**Point defects in crystals that contain tellurium: calculated distance to the site's neighbours and substitution energy**

This table lists 14 point defects in crystals that contain tellurium together with their distance to the site's neighbours and substitution energy, each computed with MACE-MPA-0 as implemented in MACE 0.3.16.

```
crystal       crystal structure                                                              defect  mean distance to neighbours (Å)  substitution energy (eV)
MgHg2Te2S                  P3m1                                          Sb-doped, cell of 24 atoms                             2.59                       2.6
Sb4Te3S3                      –                                    N-doped, sheet, cell of 20 atoms                             2.74                       2.2
Bi2TeO2                  I4/mmm                                          As-doped, cell of 25 atoms                             3.72                       1.6
InBi2SbTe6                    –                                    P-doped, sheet, cell of 20 atoms                             2.65                       0.9
GeSb2Te3Se                    –                                   Bi-doped, sheet, cell of 28 atoms                             2.85                       0.8
Mg3TeSeS                   Imm2                                          Br-doped, cell of 30 atoms                             2.91                       0.6
ZnCdTe2                     R3m                                          Ga-doped, cell of 28 atoms                             2.70                       0.5
Cd2TeS                     P3m1  In-doped, +3% biaxial strain in the (0001) plane, cell of 36 atoms                             2.67                       0.5
AlGaTeS2                   Imm2                                           I-doped, cell of 30 atoms                             2.75                       0.4
Bi2Sb2Te5Se                   –                                   Ge-doped, sheet, cell of 20 atoms                             3.05                       0.3
Cd3Hg3Te4Se2                 Cm                                          Au-doped, cell of 24 atoms                             2.74                       0.2
BeTe                zinc blende                                           S-doped, cell of 54 atoms                             2.27                      −0.6
GeBi2Te4                      –                                   Ti-doped, sheet, cell of 28 atoms                             2.87                      −0.7
BiSbTe3                       –                                   Ti-doped, sheet, cell of 20 atoms                             2.86                      −1.1
```

Values of the distance to the site's neighbours range from 2.27 Å for S-doped BeTe to 3.72 Å for As-doped Bi2TeO2. The substitution energy and the distance to the site's neighbours do not appear to be related in any systematic way here. The 5 crystals that contain bismuth have a mean distance to the site's neighbours of 3.03 Å, compared with 2.69 Å for the remainder. Energies are quoted for neutral defects, with the pure elements serving as the reference for exchanged atoms.